Here we report calculated refractive index at 193 nm, band gap and refractive index at 589 nm for 8 crystals of three elements. All values come from WC calculations run in Elk. The crystal structures had been relaxed with HSE06 before these calculations.

| crystal | refractive index at 193 nm | band gap (eV) | refractive index at 589 nm |
|---|---|---|---|
| Mg2ZnAs2 (P3m1) | 0.91 | 0.45 | 4.7 |
| MgSiAs2 (I-42d) | 1.29 | 1.12 | 4.5 |
| Mg3ZnS4 (P-43m) | 2.09 | 2.79 | 2.4 |
| LaAlO3 (cubic perovskite) | 2.58 | 3.46 | 2.3 |
| CaHF (P4_222) | 1.67 | 3.25 | 1.8 |
| CaHF (P-43m) | 1.64 | 3.60 | 1.8 |
| CaHF (P4/nmm) | 1.44 | 2.46 | 1.8 |
| CaHF (half-Heusler) | 2.14 | 4.54 | 1.8 |

Crystals with a higher refractive index at 589 nm tend to have a smaller band gap, though not necessarily without exceptions. One departure concerns LaAlO3 and CaHF (P4/nmm). With 2.3, LaAlO3 has a higher refractive index at 589 nm than CaHF (P4/nmm) with 1.8, but its band gap is larger: 3.46 eV compared with 2.46 eV. The mean refractive index at 589 nm is 3.9 among the 3 entries that contain magnesium and 1.9 among those that do not.